This table covers 10 crystals that contain sodium. The volume per atom, band gap and density shown for each were computed with PBEsol, and the runs were done in GPAW.

| crystal | volume per atom (Å³) | band gap (eV) | density (g/cm³) |
|---|---|---|---|
| NaCN (Pmmn) | 15.57 | 5.0 | 1.74 |
| NaN3 (C2/m) | 14.15 | 4.0 | 1.91 |
| NaLiTa2O6 (P4/mmm) | 12.26 | 2.3 | 6.61 |
| Na4SeS (P4/mmm) | 24.36 | 2.2 | 2.31 |
| NaLiY2Se4 (Cm) | 23.44 | 1.2 | 4.64 |
| NaLaPt10 (P6/mmm) | 17.96 | 0.0 | 16.28 |
| NaLiFe2P2 (P4mm) | 14.80 | 0.0 | 3.81 |
| NaHg2Bi (Heusler) | 25.44 | 0.0 | 10.33 |
| NaSn (P4/mmm) | 25.19 | 0.0 | 4.67 |
| NaCuB2Te4 (I422) | 21.26 | 0.0 | 6.04 |

Crystals with a larger band gap mostly have a lower density, though the trend is not strict. One exception is NaLiTa2O6, with a band gap of 2.3 eV and a density of 6.61 g/cm³, compared with NaLiFe2P2, with a band gap of 0.0 eV and a density of 3.81 g/cm³. Its band gap is larger, but its density is higher.